Crystals of space group I4/mcm that contain cobalt: maximum atomic spin moment, volume per atom and formation energy

We calculate the maximum atomic spin moment, volume per atom and formation energy of 13 crystals of space group I4/mcm that contain cobalt with PBE, using VASP 6.6.1, and collect the results in the table below. We take the mean atomic mass from the formula, not from the calculations.

```
crystal    max. spin moment of an atom (μB)  volume per atom (Å³)  mean atomic mass (u)  formation energy (eV/atom)
Mn4CoPC2                                0.0                   9.1                  41.7                      -0.041
Fe4CoB2P                                1.6                   9.4                  41.9                      -0.390
Fe4CoSiB2                               1.6                   9.6                  41.5                      -0.341
MnCo4SiB2                               2.5                   9.7                  42.5                      -0.353
Co2Cu                                   1.7                  11.9                  60.5                       0.395
YCrCo8Si4                               1.0                  12.3                  51.8                      -0.447
LaCo9Si4                                0.9                  12.4                  55.8                      -0.479
LaCo8Si5                                0.6                  12.5                  53.6                      -0.511
KCo4Ge2                                 1.3                  15.4                  60.0                       0.077
Ti4CoBi2                                0.0                  19.6                  95.5                      -0.317
MgCoSn4                                 0.0                  22.2                  93.0                      -0.046
CdCoSn4                                 0.4                  23.0                 107.7                       0.056
Ca5CdCo2                                1.2                  28.1                  53.8                       0.000
```

The volume per atom ranges from 9.1 Å³ for Mn4CoPC2 to 28.1 Å³ for Ca5CdCo2. The table shows a tendency for volume per atom and mean atomic mass to rise together. The tendency does not hold for LaCo8Si5 and Co2Cu. With 12.5 Å³ against 11.9 Å³, LaCo8Si5 has the larger volume per atom, yet its mean atomic mass (53.6 u) is lower than that of Co2Cu (60.5 u). The 3 crystals that contain boron have a mean volume per atom of 9.6 Å³, the others one of 16.6 Å³.